# Crystals of three elements compared by band gap and density

For 18 crystals of three elements, the band gap and density below were calculated with LAK in VASP 6.6.1.

| crystal | band gap (eV) | density (g/cm³) |
|---|---|---|
| K2ICl (P4/mmm) | 4.74 | 2.631 |
| Sr2NCl (R-3m) | 2.22 | 3.978 |
| ZnAuAs (half-Heusler) | 0.00 | 9.125 |
| Al2NiRu (P4/mmm) | 0.00 | 6.854 |
| ZrSiC2 (P3m1) | 1.25 | 4.380 |
| GaIn3N4 (P-43m) | 0.46 | 6.499 |
| ZrCdN2 (R-3m) | 2.14 | 7.190 |
| CaMgF4 (I4_1md) | 7.22 | 2.928 |
| Zn2SeS (P-4m2) | 2.44 | 4.574 |
| TiWC2 (R-3m) | 0.00 | 10.239 |
| NaAgCl2 (R-3m) | 3.27 | 3.761 |
| Al4As3P (Pmm2) | 2.05 | 3.310 |
| KSnP (P6_3mc) | 1.32 | 3.430 |
| AlInBi2 (P-4m2) | 0.00 | 6.153 |
| Ga4As3P (Cm) | 1.30 | 4.790 |
| Pb2TeO5 (C2/m) | 2.07 | 7.170 |
| MgCuSb (half-Heusler) | 0.00 | 5.676 |
| MgPtSb (half-Heusler) | 0.00 | 8.879 |

As a rule, a higher density goes with a smaller band gap in this table. Compare ZrCdN2 and ZrSiC2: the density is 7.190 g/cm³ against 4.380 g/cm³, the band gap 2.14 eV against 1.25 eV, so ZrCdN2 combines a higher density with a band gap that is larger. Zn2SeS and Al4As3P also deviate. The density of Zn2SeS is higher (4.574 g/cm³ against 3.310 g/cm³), but its band gap, 2.44 eV, is larger than the 2.05 eV of Al4As3P. Averaged over the 3 crystals that contain chlorine, the density is 3.457 g/cm³. The remaining crystals average 6.080 g/cm³. The density ranges from 2.631 g/cm³ for K2ICl to 10.239 g/cm³ for TiWC2.